# Crystals of four elements and their net spin moments per atom

For 11 crystals of four elements, the net spin moments per atom were calculated with LDA, using VASP, and the results are collected in the following table. Before the present calculations, all structures were relaxed with r2SCAN. Of the quantities listed, only the mean atomic mass is obtained from the formula rather than from the calculations.

```
crystal	structure	mean atomic mass (u)	net moment per atom (μB)
CaMn2Si4O12	C2	24	0.421
CaFe2Si4O12	C2	24	0.526
CaCo2Si4O12	C2	24	0.211
TiNbRu2O8	Cmmm	39	0.119
Sr2CuTeO6	I4/m	46	0.099
In2CuSnO6	P-6m2	51	0.100
Ba2LaRuO6	P-1	61	0.294
Sc2Zn4FeGe2	I4/mmm	61	0.182
ZrRuPb2O6	Fm-3m	70	0.180
FeCoRuGe	F-43m	72	1.107
MnInAsSe	R3m	81	1.246
```

Knowing the mean atomic mass of a crystal in this table does not allow a reliable estimate of its net spin moment per atom.

These calculations do not determine whether every crystal listed can be made. Several exist only on paper.